This section collects effective electron mass and mean nearest-neighbour distance for 8 crystals that contain platinum. All values are my own rev-vdW-DF2 results from VASP.

| crystal | structure | electron mass (mₑ) | mean nearest-neighbour distance (Å) |
|---|---|---|---|
| PtO2 | CdI2 type | 0.9 | 2.047 |
| PtSnP2Se6 | C2 | 0.6 | 2.306 |
| PdPt3S8 | R-3m | 0.3 | 2.396 |
| PtSnS4 | C2/m | 0.4 | 2.437 |
| HfPt2SnS8 | P2/m | 0.5 | 2.443 |
| HfPtS4 | P2/m | 0.4 | 2.452 |
| PtSn2Se2S4 | P-3m1 | 0.3 | 2.568 |
| PtSn3Se8 | C2/m | 0.3 | 2.617 |

Averaged over the 5 crystals that contain sulfur, the effective electron mass is 0.4 mₑ. For the rest it is 0.6 mₑ. As a rule, a larger mean nearest-neighbour distance goes with a smaller effective electron mass here, with some exceptions. The tendency does not hold for HfPtS4 and PdPt3S8. Although HfPtS4 has the larger mean nearest-neighbour distance, 2.452 Å compared with 2.396 Å, its effective electron mass of 0.4 mₑ is larger than the 0.3 mₑ of PdPt3S8.

I cannot tell from these calculations whether every crystal listed can be made, and some are known only on paper.